## Worked example: densities of states near the Fermi level of crystals of three elements

The table holds calculated densities of states near the Fermi level for 12 crystals of three elements. The method was vdW-DF-cx, and the program was VASP 6.6.1. All structures were first relaxed. This was done with PBE+D3(BJ). The mean atomic mass does not come from the calculations. It is found from the formula alone.

<table>
<tr><th>crystal</th><th>structure</th><th>DOS within 0.2 eV of the Fermi level (states/eV per atom)</th><th>mean atomic mass (u)</th></tr>
<tr><td>ReSeS</td><td>P-6m2</td><td>0.848</td><td>99.08</td></tr>
<tr><td>VInTe4</td><td>P-6m2</td><td>0.782</td><td>112.69</td></tr>
<tr><td>ScVTe4</td><td>P-6m2</td><td>0.589</td><td>101.05</td></tr>
<tr><td>VAlTe4</td><td>P-6m2</td><td>0.586</td><td>98.05</td></tr>
<tr><td>ReWSe4</td><td>P-6m2</td><td>0.559</td><td>114.32</td></tr>
<tr><td>NbWTe4</td><td>Cm</td><td>0.522</td><td>131.19</td></tr>
<tr><td>BaZrTe6</td><td>Amm2</td><td>0.390</td><td>124.27</td></tr>
<tr><td>B4SbN3</td><td>Pmm2</td><td>0.292</td><td>25.88</td></tr>
<tr><td>LuVS6</td><td>Pm</td><td>0.288</td><td>52.28</td></tr>
<tr><td>HfTeSe</td><td>P3m1</td><td>0.225</td><td>128.35</td></tr>
<tr><td>CuBiSe2</td><td>Pmmn</td><td>0.212</td><td>107.62</td></tr>
<tr><td>TiSnS4</td><td>P2/m</td><td>0.171</td><td>49.14</td></tr>
</table>

There is no clear connection between the mean atomic mass and the density of states near the Fermi level in these data. The density of states near the Fermi level ranges from 0.171 states/eV per atom for TiSnS4 to 0.848 states/eV per atom for ReSeS.